For 8 crystals of space group Pmmn, the table gives lattice parameter b, formation energy and lattice parameter c. The values come from r2SCAN+SOC calculations that I run in the unnamed plane-wave code.

| crystal | b (Å) | formation energy (eV/atom) | c (Å) |
|---|---|---|---|
| Ti2CN | 4.272 | -1.5389 | 6.066 |
| Nb2CN | 4.426 | -0.9318 | 6.337 |
| CuAg | 4.487 | 0.1421 | 4.737 |
| Hf2CN | 4.567 | -1.5895 | 6.497 |
| Zr2CN | 4.639 | -1.5637 | 6.593 |
| AgPd | 4.655 | -0.0537 | 4.858 |
| AgPt | 4.749 | -0.0244 | 4.873 |
| AgAu | 4.796 | -0.0553 | 5.040 |

Hf2CN has the lowest formation energy, -1.5895 eV/atom, and CuAg the highest, 0.1421 eV/atom. As a rule, though not a strict one, a crystal with a higher formation energy has a smaller lattice parameter c. Compare Nb2CN with Ti2CN. The formation energy is -0.9318 eV/atom for Nb2CN and -1.5389 eV/atom for Ti2CN. The lattice parameter c is 6.337 Å and 6.066 Å. So Nb2CN has the higher formation energy and yet the larger lattice parameter c. The mean formation energy is -1.4060 eV/atom among the crystals that contain carbon (there are 4) and 0.0022 eV/atom among the others. With one element going down a group (Ti2CN -1.5389 eV/atom, Zr2CN -1.5637 eV/atom, Hf2CN -1.5895 eV/atom), the formation energy falls step by step.